# Calculated density, mean nearest-neighbour distance and minimum direct gap for crystals that contain gallium

This table covers 11 crystals that contain gallium. It gives their density, mean nearest-neighbour distance and minimum direct gap, calculated with rev-vdW-DF2. The program was VASP. The mass column needs no calculation. The formula fixes it.

| crystal | structure | density (g/cm³) | mean atomic mass (u) | mean nearest-neighbour distance (Å) | minimum direct gap (eV) |
|---|---|---|---|---|---|
| AlGa2BN4 | P-42m | 4.991 | 29.16 | 1.75 | 2.86 |
| AlGa2B3N6 | R3 | 3.430 | 23.57 | 1.56 | 2.23 |
| GaAlN2 | Pmma | 3.331 | 31.18 | 1.81 | 1.95 |
| GaN | wurtzite | 6.008 | 41.87 | 1.96 | 1.80 |
| GaB4As2N3 | Cm | 3.754 | 30.48 | 1.60 | 1.37 |
| GaI | C2/m | 4.795 | 98.31 | 2.90 | 1.22 |
| ZnGa2S4 | R-3m | 3.866 | 47.58 | 2.29 | 1.03 |
| GaTe | C2/m | 5.375 | 98.66 | 2.57 | 0.67 |
| Ga2BiBr | R3m | 5.317 | 107.08 | 2.67 | 0.55 |
| GaInSe2 | P-3m1 | 5.180 | 85.62 | 2.58 | 0.29 |
| GaInSe2 | P6_3mc | 5.184 | 85.62 | 2.58 | 0.27 |

As a rule, the mean atomic mass is lower where the minimum direct gap is larger. The rule is not strict. An exception: GaTe has a larger minimum direct gap than GaInSe2 (P6_3mc) (0.67 eV against 0.27 eV). Its mean atomic mass is higher all the same (98.66 u against 85.62 u). The minimum direct gap ranges from 0.27 eV for GaInSe2 (P6_3mc) to 2.86 eV for AlGa2BN4.